Crystals of space group I4/mmm: calculated volume per atom and density

In the table, calculated values of the volume per atom and density are given for 15 crystals of space group I4/mmm. The calculations were performed with MACE 0.3.16 at the MACE-MPA-0+D3(BJ) level.

```json
[
  {"crystal": "SnCl4", "volume per atom (Å³)": 26.7, "density (g/cm³)": 3.2},
  {"crystal": "Rb2MnF4", "volume per atom (Å³)": 18.6, "density (g/cm³)": 3.8},
  {"crystal": "CsAuCl3", "volume per atom (Å³)": 30.3, "density (g/cm³)": 4.8},
  {"crystal": "Ba5CaSb2N2", "volume per atom (Å³)": 30.8, "density (g/cm³)": 5.4},
  {"crystal": "CsAuBr3", "volume per atom (Å³)": 34.8, "density (g/cm³)": 5.4},
  {"crystal": "InO", "volume per atom (Å³)": 18.6, "density (g/cm³)": 5.8},
  {"crystal": "Nb2PbAs2O9", "volume per atom (Å³)": 13.1, "density (g/cm³)": 6.2},
  {"crystal": "Ba3Sn2O7", "volume per atom (Å³)": 15.7, "density (g/cm³)": 6.7},
  {"crystal": "Sr3Hf2O7", "volume per atom (Å³)": 14.7, "density (g/cm³)": 6.9},
  {"crystal": "Nb2PbSb2O9", "volume per atom (Å³)": 13.4, "density (g/cm³)": 6.9},
  {"crystal": "HgCl", "volume per atom (Å³)": 28.3, "density (g/cm³)": 6.9},
  {"crystal": "HgBr", "volume per atom (Å³)": 31.6, "density (g/cm³)": 7.4},
  {"crystal": "Gd2SO2", "volume per atom (Å³)": 17.0, "density (g/cm³)": 7.4},
  {"crystal": "HgI", "volume per atom (Å³)": 36.3, "density (g/cm³)": 7.5},
  {"crystal": "Bi2SeO2", "volume per atom (Å³)": 18.5, "density (g/cm³)": 9.5}
]
```

No clear relation between the density and the volume per atom is apparent in this table. Densities are calculated by dividing the mean atomic mass, in u, by the volume per atom, in Å³, and multiplying the quotient by 1.6605 to obtain g/cm³.